The maximum atomic spin moments tabulated here were calculated for 13 crystals that contain yttrium. The calculations used r2SCAN and were run in the unnamed code. Prior to these calculations, all structures had been relaxed using PBEsol. The mean atomic mass listed here requires no calculation beyond averaging the atomic masses in the formula.

| crystal | structure | mean atomic mass (u) | max. spin moment of an atom (μB) |
|---|---|---|---|
| LaGdY10 | Cm | 98.77 | 7.693 |
| Y2MnIrPb2 | P-4m2 | 139.90 | 4.016 |
| Y2MnFeO6 | P-6m2 | 38.46 | 3.728 |
| LaYFe2O6 | P-3m1 | 43.55 | 3.637 |
| LaYMn2O6 | P-3m1 | 43.37 | 3.185 |
| Y2MnNiO6 | P-6m2 | 38.74 | 3.099 |
| YNb3Mn3Ge6 | P6mm | 74.48 | 2.592 |
| YScFe4 | F-43m | 59.54 | 2.336 |
| Y2CoNiO6 | P-6m2 | 39.14 | 1.837 |
| LaYV2O6 | P-3m1 | 42.57 | 1.502 |
| YCo2Pb2 | I4/mmm | 124.23 | 1.377 |
| Na2CeYSe4 | C2/m | 73.86 | 0.979 |
| SrYCoO4 | Cmcm | 42.78 | 0.000 |

The maximum atomic spin moment and the mean atomic mass do not appear to be related in any consistent way here. Splitting the table, the 3 entries that contain cobalt average 1.071 μB in maximum atomic spin moment, compared with 3.277 μB for the others.